The table below lists the mean nearest-neighbour distance and band gap of 12 crystals of space group P6_3/mmc, calculated with MS2 in GPAW 26.7.0. Unlike the other columns, the mean atomic mass is simply worked out from the formula.

```
crystal   mean nearest-neighbour distance (Å)  mean atomic mass (u)  band gap (eV)
LiBC                                   1.8418                    10           1.16
Li3P                                   2.4606                    13           1.01
Li3As                                  2.5303                    24           0.87
ScN                                    2.1461                    29           0.79
NaBeAs                                 2.5087                    36           1.71
Zr3Al3C5                               2.1404                    38           0.00
GaCuO2                                 1.8955                    41           0.76
Li3Bi                                  2.7434                    57           0.38
RbCl                                   3.2401                    60           5.14
CsCl                                   3.4129                    84           5.08
Rh                                     2.6846                   103           0.00
CsCuI3                                 3.0270                   115           0.00
```

- At the top of the range in mean nearest-neighbour distance sits CsCl with 3.4129 Å, and at the bottom LiBC with 1.8418 Å.
- The mean atomic mass and the mean nearest-neighbour distance broadly follow each other in this table: where one is higher, the other is mostly larger.
- Compare GaCuO2 and Li3As: GaCuO2 has a higher mean atomic mass, 41 u against 24 u, and still its mean nearest-neighbour distance of 1.8955 Å is smaller than the 2.5303 Å of Li3As.